**Table of elastic constant C12, Poisson's ratio and shear modulus for crystals of space group P3m1**

The 13 crystals of space group P3m1 in this table are compared by elastic constant C12, Poisson's ratio and shear modulus. The calculations used PBEsol and were run in the unnamed plane-wave code.

| crystal | C12 (GPa) | Poisson's ratio | shear modulus (GPa) |
|---|---|---|---|
| ZrHf2CN2 | 134 | 0.22 | 181.28 |
| HfTa3Al2C2 | 108 | 0.22 | 128.51 |
| Al2Ga4As3P3 | 50 | 0.26 | 45.00 |
| ZrHfNbN3 | 158 | 0.26 | 167.40 |
| ZrWN | 109 | 0.28 | 124.48 |
| AlNiRu | 152 | 0.31 | 94.58 |
| ZrZnN2 | 133 | 0.31 | 85.80 |
| TaMoN | 149 | 0.34 | 102.90 |
| BeCd2Se3 | 40 | 0.35 | 18.70 |
| Zn2Cd4SeS5 | 46 | 0.36 | 20.02 |
| NbGaN2 | 132 | 0.36 | 60.54 |
| BeCd5Se3S3 | 45 | 0.36 | 17.49 |
| MgCdO2 | 83 | 0.38 | 28.73 |

Of the crystals listed, ZrHfNbN3 has the highest elastic constant C12, 158 GPa, and BeCd2Se3 has the lowest, 40 GPa. As a rule, a higher elastic constant C12 goes with a higher shear modulus, though not in every case. AlNiRu and HfTa3Al2C2 run against this tendency. Although the elastic constant C12 of AlNiRu is higher, 152 GPa as against 108 GPa, its shear modulus (94.58 GPa) is lower than that of HfTa3Al2C2 (128.51 GPa).